Band gaps across crystals of space group P4/nmm

Take 7 crystals of space group P4/nmm. Their band gaps were worked out with LDA in Elk 10.4.9, and that is what the table shows. The crystal structures were relaxed beforehand with r2SCAN+rVV10, and these calculations start from those structures. Keep in mind that the mean atomic mass is fixed by the formula and isn't calculated.

| crystal | band gap (eV) | mean atomic mass (u) |
|---|---|---|
| SrO | 3.28 | 51.81 |
| SnO | 0.00 | 67.35 |
| GeO | 0.88 | 44.31 |
| PbSe | 0.15 | 143.09 |
| GeSnO2 | 0.73 | 55.83 |
| SiSnTe | 0.00 | 91.46 |
| Pb2SeS | 0.20 | 131.36 |

Looking across the table, a higher mean atomic mass tends to come with a smaller band gap. An exception is Pb2SeS: its mean atomic mass is higher than that of SnO (131.36 u against 67.35 u), yet its band gap is larger (0.20 eV against 0.00 eV). Averaged over the 4 crystals that contain oxygen, the band gap is 1.22 eV. For the remaining ones it is 0.12 eV.